# Data for zirconium-doped crystals that contain nitrogen: calculated change in volume per atom and distance to the site's neighbours

The table below lists the change in volume per atom and distance to the site's neighbours of 10 zirconium-doped crystals that contain nitrogen. All values were calculated with PBE in Quantum ESPRESSO 7.5.

```
crystal	crystal structure	defect	change in volume (%)	mean distance to neighbours (Å)
ScAlGa2N4	P3m1	Zr-doped, cell of 32 atoms	0.9	2.0709
Ta3NbN4	Pmm2	Zr-doped, cell of 32 atoms	0.8	2.2866
ScN	rock salt	Zr-doped, cell of 32 atoms	0.3	2.2414
Hf3NbN4	Pm-3m	Zr-doped, cell of 32 atoms	0.2	2.2909
YSc4N5	Immm	Zr-doped, cell of 30 atoms	0.1	2.2688
HfWCN	P3m1	Zr-doped, cell of 36 atoms	0.1	2.3460
YSc5N6	C2/m	Zr-doped, cell of 36 atoms	0.0	2.2514
ScInN2	R-3m	Zr-doped, cell of 32 atoms	-0.2	2.2676
Y2Sc3In2N7	Imm2	Zr-doped, cell of 28 atoms	-0.5	2.2758
CaGaN	P4/nmm	Zr-doped, cell of 24 atoms	-3.0	2.2717
```

Knowing the change in volume per atom of a crystal here tells one little about its distance to the site's neighbours. The change in volume per atom ranges from -3.0 % for Zr-doped CaGaN to 0.9 % for Zr-doped ScAlGa2N4.